What follows are calculated minimum direct gap, electron affinity and ionisation energy for 9 sheets that contain selenium. I did the calculations in GPAW at the PBE level. All structures had been relaxed with PBE+D3(BJ) first, and I used them as they were.

| crystal | form | minimum direct gap (eV) | electron affinity (eV) | ionisation energy (eV) |
|---|---|---|---|---|
| ZrSe2 | 2 layers | 0.9 | 5.64 | 6.0 |
| SnSe2 | 2 layers | 1.0 | 5.06 | 5.7 |
| HfPt3Se8 | 2 layers | 0.5 | 4.71 | 5.0 |
| BiSbTeSe2 | single layer | 1.2 | 4.66 | 5.6 |
| PtSnSe4 | single layer | 1.3 | 4.51 | 5.4 |
| BiSbSe2I2 | single layer | 1.6 | 4.47 | 6.0 |
| MoSe2 | turned 180°, Se over a hollow | 1.5 | 3.92 | 5.1 |
| W2Se3S | 2 layers | 1.5 | 3.56 | 4.7 |
| WSe2 | single layer | 1.7 | 3.42 | 5.1 |

I see a general trend: a larger electron affinity usually comes with a smaller minimum direct gap. Compare BiSbSe2I2 with W2Se3S. The electron affinity of BiSbSe2I2 is 4.47 eV, that of W2Se3S 3.56 eV, but the minimum direct gap of BiSbSe2I2, 1.6 eV, is larger than that of W2Se3S, 1.5 eV.